# Net spin moment per atom, density of states near the Fermi level and degree of spin polarisation near the Fermi level of crystals that contain lithium

Let us work through a set of 8 crystals that contain lithium. Their net spin moment per atom, density of states near the Fermi level and degree of spin polarisation near the Fermi level were calculated with FLEUR at the PBEsol level and are listed below. Before these calculations, the crystal structures had been relaxed with PBE.

\begin{tabular}{lrrrr}
\hline
crystal & structure & net moment per atom (μB) & DOS within 0.2 eV of the Fermi level (states/eV per atom) & degree of spin polarisation (\%) \\
\hline
Li3Fe & Cu3Au type & 0.61 & 1.354 & 71.0 \\
Li2FeTe2 & P-4m2 & 0.80 & 1.005 & 95.7 \\
K2LiFeH6 & P4/mmm & 0.24 & 0.539 & 81.2 \\
LiSmHg2 & Heusler & 1.54 & 2.755 & 67.5 \\
LiFeH4 & Cmmm & 0.28 & 0.435 & 86.1 \\
LiCeBi & half-Heusler & 0.44 & 3.066 & 82.1 \\
LiErHg2 & Heusler & 0.62 & 4.582 & 85.4 \\
LiTiPbH6 & F-43m & 0.05 & 0.417 & 50.2 \\
\hline
\end{tabular}

Reading down the density of states near the Fermi level column, LiErHg2 has the highest value at 4.582 states/eV per atom, and LiTiPbH6 has the lowest at 0.417 states/eV per atom. Now compare density of states near the Fermi level with net spin moment per atom. On the whole, the crystals with a higher density of states near the Fermi level are also the ones whose net spin moment per atom is larger.

A departure from this is found for LiCeBi and Li2FeTe2. Although the density of states near the Fermi level of LiCeBi is higher (3.066 states/eV per atom versus 1.005 states/eV per atom), its net spin moment per atom is smaller (0.44 μB versus 0.80 μB). LiErHg2 and LiSmHg2 also go against the tendency. The density of states near the Fermi level of LiErHg2 is higher (4.582 states/eV per atom versus 2.755 states/eV per atom), and still the net spin moment per atom of LiErHg2, at 0.62 μB, is smaller than that of LiSmHg2, at 1.54 μB. The mean density of states near the Fermi level is 0.464 states/eV per atom for the 3 crystals that contain hydrogen and 2.552 states/eV per atom for those that do not.